**Minimum direct gaps of crystals that contain oxygen**

Using CP2K with PBE, we calculated the minimum direct gaps of 7 crystals that contain oxygen. The table summarises these values. All structures had first been relaxed with r2SCAN, and the calculations were then done on those structures. The mean atomic mass follows from the formula and does not depend on the calculations.

\begin{tabular}{lrrr}
\hline
crystal & structure & minimum direct gap (eV) & mean atomic mass (u) \\
\hline
LaTaN2O & Fmmm & 0.887 & 72.77 \\
GePb2O6 & C222 & 0.939 & 64.78 \\
Ba4Ti5PbO15 & P4/mmm & 1.958 & 49.43 \\
Sr2ZrTiO6 & Fm-3m & 2.401 & 41.03 \\
Sr3ZrTi2O9 & P4/mmm & 2.070 & 39.59 \\
SiGe3O8 & C2/m & 2.240 & 31.16 \\
NbAlO4 & P-4m2 & 2.150 & 30.65 \\
\hline
\end{tabular}

The minimum direct gap ranges from 0.887 eV for LaTaN2O up to 2.401 eV for Sr2ZrTiO6. There is a general tendency for the minimum direct gap to be smaller in crystals whose mean atomic mass is higher. An exception appears with Sr2ZrTiO6 and NbAlO4. The minimum direct gap of Sr2ZrTiO6 is larger (2.401 eV, against 2.150 eV for NbAlO4), even though Sr2ZrTiO6 has the higher mean atomic mass (41.03 u, against 30.65 u). For the 3 crystals that contain titanium, the mean minimum direct gap comes to 2.143 eV. The remaining crystals average 1.554 eV.

Whether every one of these crystals can be made is not something these calculations can answer. Some exist only as calculated structures.